Here are surface energy and mean nearest-neighbour distance for 13 films with (110) faces. The calculations used MACE-MPA-0 and were carried out in MACE 0.3.16.

| crystal | crystal structure | film | surface energy (J/m²) | mean nearest-neighbour distance (Å) |
|---|---|---|---|---|
| CaB6(110) | Pm-3m | 5.8 Å | 2.406 | 1.856 |
| CuBr(110) | zinc blende | 12.1 Å | -0.049 | 2.394 |
| Cu4SeO(110) | P-43m | 13.2 Å | 0.214 | 1.988 |
| CdZnS2(110) | I-42d | 6.0 Å | 0.413 | 2.361 |
| HfOs(110) | CsCl type | 11.4 Å | 2.233 | 2.747 |
| Ta2N(110) | I4_1/amd | 4.6 Å | 2.331 | 2.050 |
| Al2CoIr(110) | P4/mmm | 8.3 Å | 1.993 | 2.484 |
| PtSn4(110) | Ccce | 8.5 Å | 0.527 | 2.736 |
| ThSiO4(110) | I4_1/amd | 5.0 Å | 1.113 | 1.775 |
| HfTaC2(110) | P4/mmm | 4.5 Å | 2.028 | 2.177 |
| ZnCrFeCo(110) | F-43m | 8.2 Å | 1.402 | 2.432 |
| Ni3Se4(110) | C2/m | 3.5 Å | 0.447 | 2.314 |
| AlCuSe2(110) | I-42d | 3.9 Å | 0.342 | 2.352 |

The mean nearest-neighbour distance ranges from 1.775 Å for ThSiO4(110) to 2.747 Å for HfOs(110). The mean nearest-neighbour distance does not follow the surface energy in any clear way here.